Given below: change in volume per atom and distance to the site's neighbours of 9 point defects in crystals that contain germanium. All values were calculated with PBEsol, using the unnamed plane-wave code.

```
crystal     crystal structure                                             defect  change in volume (%)  mean distance to neighbours (Å)
SiGe3                   P-4m2                         As-doped, cell of 32 atoms                 1.255                             2.51
SiGe                       Cm  16.7% As, −1% biaxial strain in the (10-10) plane                 0.813                             2.44
ZrTiSi2Ge2                 C2                                           8.33% Al                 0.574                             2.80
Ge3N4                   I-43d                                            3.12% C                 0.501                             1.90
Ge3C                      R3m                                            2.78% P                -0.396                             1.87
ZnCu2GeTe4                I-4    25% Co, +0.8% biaxial strain in the (001) plane                -0.414                             2.46
Si9Ge                     R3m                          P-doped, cell of 40 atoms                -0.660                             2.35
Ti5Ge3O              P6_3/mcm                         Mn-doped, cell of 36 atoms                -1.282                             2.53
GeSn4Te4Se                 Cm                                           8.33% Li                -2.233                             2.97
```

Distance to the site's neighbours and change in volume per atom appear unrelated in these data. The distance to the site's neighbours of As-doped SiGe3, 2.51 Å, is close to that of Mn-doped Ti5Ge3O, 2.53 Å. Their changes in volume per atom, 1.255 % and -1.282 %, are not. GeSn4Te4Se with 8.33% Li has the largest distance to the site's neighbours in the table, 2.97 Å, and Ge3C with 2.78% P the smallest, 1.87 Å.